Calculated electron affinity, band gap and ionisation energy of films with (010) faces

We calculate the electron affinity, band gap and ionisation energy of 12 films with (010) faces with HSEsol, using the unnamed code, and collect the values in the table below. The calculations start from crystal structures relaxed with PBEsol.

```
crystal             crystal structure    film  electron affinity (eV)  band gap (eV)  ionisation energy (eV)
TiPtSi(010)                      Pnma   3.8 Å                   4.367           0.21                    4.58
GaIn2Sb2As(010)                  Imm2  13.3 Å                   4.245           0.55                    4.80
YScN2(010)                       C2/m   8.3 Å                   2.200           1.16                    3.36
Sc3AlN4(010)                     C2/m   7.7 Å                   2.359           1.61                    3.96
In2Ag3BiO6(010)                  C2/m  15.3 Å                   3.097           2.51                    5.61
NaLi2Sc3N3Cl3(010)                 Cm   5.0 Å                   2.445           3.08                    5.52
BaSrZn2S2O2(010)                 Amm2   5.8 Å                   2.312           3.17                    5.48
Na2Ag3Cl5(010)                   C2/m   5.9 Å                   2.897           3.40                    6.29
ZrTiPb2O6(010)                   Amm2   8.0 Å                   2.429           3.78                    6.21
VTlO3(010)                       Pbcm  21.9 Å                   3.934           3.84                    7.77
HfTiO4(010)                        Pc  14.8 Å                   3.862           4.58                    8.44
NbAlO4(010)                      Pnc2   4.6 Å                   4.468           5.54                   10.01
```

NbAlO4(010) has the largest band gap in the table, 5.54 eV, and TiPtSi(010) has the smallest, 0.21 eV. In most cases, a crystal with a larger band gap also has a higher ionisation energy. The tendency does not hold for YScN2(010) and TiPtSi(010). With 1.16 eV against 0.21 eV, YScN2(010) has the larger band gap, yet its ionisation energy is lower: 3.36 eV against 4.58 eV. Likewise, Sc3AlN4(010) has a larger band gap than GaIn2Sb2As(010) (1.61 eV versus 0.55 eV) and still has an ionisation energy that is lower, with 3.96 eV against 4.80 eV. Of the crystals in the table, 6 contain oxygen. Their mean band gap is 3.90 eV, that of the others 1.67 eV.